**Computed mean nearest-neighbour distance and maximum atomic spin moment of crystals that contain phosphorus**

We run the unnamed code with PBEsol on 6 crystals that contain phosphorus and report their calculated mean nearest-neighbour distance and maximum atomic spin moment in the table. We derive the mean atomic mass from the formula, not from the calculations.

```
crystal           mean atomic mass (u)  mean nearest-neighbour distance (Å)  max. spin moment of an atom (μB)
NaMnPO4 (Pnma)                      25                                1.740                              4.06
MnNiB2P2 (Pm)                       33                                2.007                              1.51
MnCrP2 (Pnnm)                       42                                2.280                              0.76
MnNi2P (Heusler)                    51                                2.426                              3.20
Cr5P4I4 (P3m1)                      69                                2.449                              2.46
GdP (rock salt)                     94                                2.826                              6.92
```

The mean nearest-neighbour distance ranges from 1.740 Å for NaMnPO4 to 2.826 Å for GdP. The order by mean atomic mass matches the order by mean nearest-neighbour distance without exception.